The table lists the density of states near the Fermi level and work function of 10 films that contain nitrogen, calculated with LDA in VASP. The crystal structures had been relaxed with r2SCAN before these calculations.

| crystal | crystal structure | film | DOS within 0.2 eV of the Fermi level (states/eV per atom) | work function (eV) |
|---|---|---|---|---|
| Ta2NbCN2(010) | Amm2 | 18.3 Å | 0.372 | 4.785 |
| Ti5VN6(100) | C2/m | 18.8 Å | 0.477 | 3.405 |
| TiNbN2(001) | I4_1/amd | 4.3 Å | 0.735 | 3.289 |
| NbAlN2(11-20) | R-3m | 7.2 Å | 0.371 | 3.832 |
| TiMoN2(10-10) | P-3m1 | 7.4 Å | 0.567 | 4.595 |
| Ti3MoN2(010) | Imm2 | 8.3 Å | 0.905 | 3.832 |
| Ba2N(10-11) | R-3m | 10.1 Å | 0.549 | 2.212 |
| VMoN2(10-10) | P-3m1 | 9.6 Å | 0.505 | 4.720 |
| Zr3HfNbN5(010) | Imm2 | 6.8 Å | 0.386 | 2.749 |
| Zr3N2(0001) | R-3c | 10.4 Å | 0.768 | 4.668 |

The values gave no indication of a clear link between the density of states near the Fermi level and the work function. A mean work function of 4.382 eV was found for the 3 crystals that contain molybdenum, and one of 3.563 eV for the rest.